**Table of change in volume per atom and maximum gap near the Fermi level, point defects in crystals that contain tellurium**

The table holds calculated change in volume per atom and maximum gap near the Fermi level of 7 point defects in crystals that contain tellurium. Method: PBEsol. Program: GPAW.

```
crystal  crystal structure                                                                 defect  change in volume (%)  max. gap near the Fermi level (eV)
BaTe2               I4/mcm                                                               12.5% Cs                 1.760                               0.257
GaAgTe2              I-42d                                                               12.5% Hg                 0.829                               0.239
PbTe             rock salt                                             Br-doped, cell of 32 atoms                -0.027                               0.222
GeTe                   R3m     Bi-doped, +1% biaxial strain in the (0001) plane, cell of 32 atoms                -0.712                               0.243
MgCdTe2                R3m  As-doped, +0.75% biaxial strain in the (0001) plane, cell of 28 atoms                -0.839                               1.083
GaCuTe2              I-42d                                             Se-doped, cell of 32 atoms                -1.225                               0.310
Li2Te         antifluorite                                                               6.25% As                -1.350                               2.166
```

The change in volume per atom is largest for BaTe2 with 12.5% Cs (1.760 %) and smallest for Li2Te with 6.25% As (-1.350 %). Where the maximum gap near the Fermi level is larger, the change in volume per atom is mostly smaller. BaTe2 with 12.5% Cs does not follow this. Its maximum gap near the Fermi level is larger than that of Br-doped PbTe, 0.257 eV against 0.222 eV. Yet its change in volume per atom is larger: 1.760 % against -0.027 %. For GaAgTe2 with 12.5% Hg and Bi-doped GeTe, the maximum gap near the Fermi level is close: 0.239 eV and 0.243 eV. The change in volume per atom, however, is 0.829 % for GaAgTe2 with 12.5% Hg and -0.712 % for Bi-doped GeTe.